# Screening crystals that contain gallium by densities of states near the Fermi level

Here we give the densities of states near the Fermi level for 10 crystals that contain gallium. These are calculated values, obtained with r2SCAN in VASP. The structures were not relaxed with the method used for these calculations. They come from an earlier relaxation with PBE. The mean atomic mass is not a calculated result. It follows directly from the chemical formula.

| crystal | DOS within 0.2 eV of the Fermi level (states/eV per atom) | mean atomic mass (u) |
|---|---|---|
| Li2GaPTe (P4/mmm) | 0.25 | 48.4 |
| AlGaAsN (R3m) | 0.12 | 46.4 |
| MnGaPt (P6_3/mmc) | 0.30 | 106.6 |
| GaGeBiSe4 (I-4m2) | 0.22 | 95.3 |
| LiZr2GaO6 (P4/mmm) | 0.51 | 35.5 |
| GaIr2As (P-6m2) | 0.36 | 132.3 |
| GaAl3As4 (P2/m) | 0.26 | 56.3 |
| LuGaSn (Imma) | 0.47 | 121.1 |
| Ga2FeCo (Pmc2_1) | 0.54 | 63.6 |
| Ga2Au (P4/mmm) | 0.32 | 112.1 |

The highest density of states near the Fermi level in the table, 0.54 states/eV per atom, is found for Ga2FeCo. At the other end, AlGaAsN has the lowest density of states near the Fermi level, 0.12 states/eV per atom. No clear relation between density of states near the Fermi level and mean atomic mass shows up in this table. Among the crystals that contain arsenic, 3 in number, the mean density of states near the Fermi level is 0.25 states/eV per atom, against 0.37 states/eV per atom among the others.